### Table of electron affinity, ionisation energy and band gap for films with (100) faces that contain oxygen

Calculations with WC, carried out in Quantum ESPRESSO 7.5, yielded the electron affinity, ionisation energy and band gap of the 7 films with (100) faces that contain oxygen shown in the table. The geometries were taken from an earlier relaxation with PBE.

```
crystal,crystal structure,film,electron affinity (eV),ionisation energy (eV),band gap (eV)
Zr3Sn2O10(100),–,"9 Å, Sn at the surface",5.229,5.806,0.6
Zr3Ti2O10(100),–,"9 Å, Ti at the surface",4.330,6.016,1.7
GeO2(100),rutile,4.5 Å,6.163,8.594,2.4
TiSiO4(100),Cmmm,9.4 Å,6.815,7.484,0.7
ZrO2(100),–,"9 Å, Zr at the surface",2.190,5.093,2.9
Zr3Hf2O10(100),–,"9 Å, Hf at the surface",2.000,5.095,3.1
TiO2(100),C2/m,17.6 Å,4.755,7.467,2.7
```

The band gap ranges from 0.6 eV for Zr3Sn2O10(100) to 3.1 eV for Zr3Hf2O10(100). In most cases, the electron affinity is smaller where the band gap is larger. An exception is formed by GeO2(100) and Zr3Sn2O10(100): GeO2(100) has the larger band gap (2.4 eV against 0.6 eV), yet its electron affinity is larger (6.163 eV against 5.229 eV).